**Ionisation energy and mean nearest-neighbour distance of films that contain silicon**

For 7 films that contain silicon we have calculated the ionisation energy and mean nearest-neighbour distance with PBEsol, and the runs were done in GPAW. The results are tabulated below.

```
crystal	crystal structure	film	ionisation energy (eV)	mean nearest-neighbour distance (Å)
Si3Ge2C3(110)	Fmm2	4.7 Å	4.471	1.890
Si2Ge5C(11-20)	P3m1	7.5 Å	4.853	2.233
HfSiO4(100)	P-42_1m	4.5 Å	8.183	1.701
SiO2(100)	rutile	4.2 Å	8.893	1.706
ZrSiC2(10-10)	P6_3mc	5.7 Å	3.031	1.903
ZnSiN2(11-20)	R3m	9.2 Å	5.456	1.763
SiGeO4(100)	P-42_1m	4.3 Å	8.680	1.752
```

On the whole, crystals with a higher ionisation energy have a smaller mean nearest-neighbour distance. The tendency is not without exceptions. Compare Si2Ge5C(11-20) and Si3Ge2C3(110). Although Si2Ge5C(11-20) has the higher ionisation energy (4.853 eV, with 4.471 eV for Si3Ge2C3(110)), its mean nearest-neighbour distance is larger, at 2.233 Å against 1.890 Å. Taking only the 3 crystals that contain oxygen gives a mean ionisation energy of 8.585 eV. The rest of the table gives 4.453 eV.